Defect formation energy and outward shift of the neighbours for point defects in crystals that contain molybdenum

I computed defect formation energy and outward shift of the neighbours for 13 point defects in crystals that contain molybdenum with r2SCAN, using the unnamed code. The results are in the table.

| crystal | crystal structure | defect | defect formation energy (eV) | mean outward shift of neighbours (Å) |
|---|---|---|---|---|
| WMoO6 | P4cc | Mo vacancy, cell of 31 atoms | 17.51 | -0.4 |
| Ba3SrMo4O16 | P1 | Mo vacancy (site 3 of 4), cell of 23 atoms | 12.56 | 0.0 |
| WMoS4 | – | S-on-W antisite, sheet, cell of 36 atoms | 6.35 | 0.1 |
| MoC | WC type | Mo vacancy, cell of 35 atoms | 6.05 | 0.1 |
| W6Mo | C2/m | W vacancy (next to 1 Mo and 7 W), cell of 27 atoms | 3.63 | 0.0 |
| TiMo6 | C2/m | Mo vacancy (next to 8 Mo), cell of 27 atoms | 3.51 | 0.0 |
| W3MoSi8 | P2/m | W vacancy (site 2 of 2), cell of 23 atoms | 3.39 | -0.1 |
| NbMoN2 | Pmm2 | N vacancy (next to 2 Mo and 4 Nb), cell of 31 atoms | 2.75 | 0.0 |
| BaMo6S8 | R-3 | Mo vacancy, cell of 29 atoms | 2.51 | 0.0 |
| WMoN2 | P3m1 | N vacancy (next to 3 Mo and 1 W), cell of 35 atoms | 1.36 | -0.1 |
| NiPtMo | Imm2 | Mo-on-Ni antisite, cell of 27 atoms | 1.08 | 0.0 |
| NbWMo | P3m1 | W-on-Nb antisite, cell of 27 atoms | 0.14 | 0.0 |
| WMo | Imma | W-on-Mo antisite, cell of 36 atoms | 0.01 | 0.0 |

The outward shift of the neighbours and the defect formation energy show no clear connection here. The defect formation energy ranges from 0.01 eV for the W-on-Mo antisite in WMo to 17.51 eV for the Mo vacancy in WMoO6. I treat the defects as neutral and take the pure elements as the source and sink of atoms.